This entry records lattice parameter a and Young's modulus of 9 crystals of space group Fmm2 that contain arsenic. The values were calculated with PET-OMat-S, using UPET.

```
crystal         a (Å)  Young's modulus (GPa)
Al2Ga2Bi3As     8.879                  61.00
Al2In2Sb3As     8.902                  62.50
Al3BAs2P2       7.617                 136.45
Li2Ag2Sn2SbAs3  8.967                  45.47
Al2Ga2Sb3As     8.655                  76.48
AlGa3Sb2As2     8.466                  82.18
Al3GaSb2As2     8.452                  81.84
Al2Ga2BiAs3     8.365                  84.92
Al2GaInSb2As2   8.591                  72.81
```

A tendency showed between Young's modulus and lattice parameter a: as one rose, the other mostly fell. Al2In2Sb3As and Al2Ga2Bi3As did not fit the tendency. Al2In2Sb3As had the higher Young's modulus, 62.50 GPa against 61.00 GPa, and still the larger lattice parameter a, 8.902 Å against 8.879 Å. At the top of the range in lattice parameter a stood Li2Ag2Sn2SbAs3 with 8.967 Å, and at the bottom Al3BAs2P2 with 7.617 Å.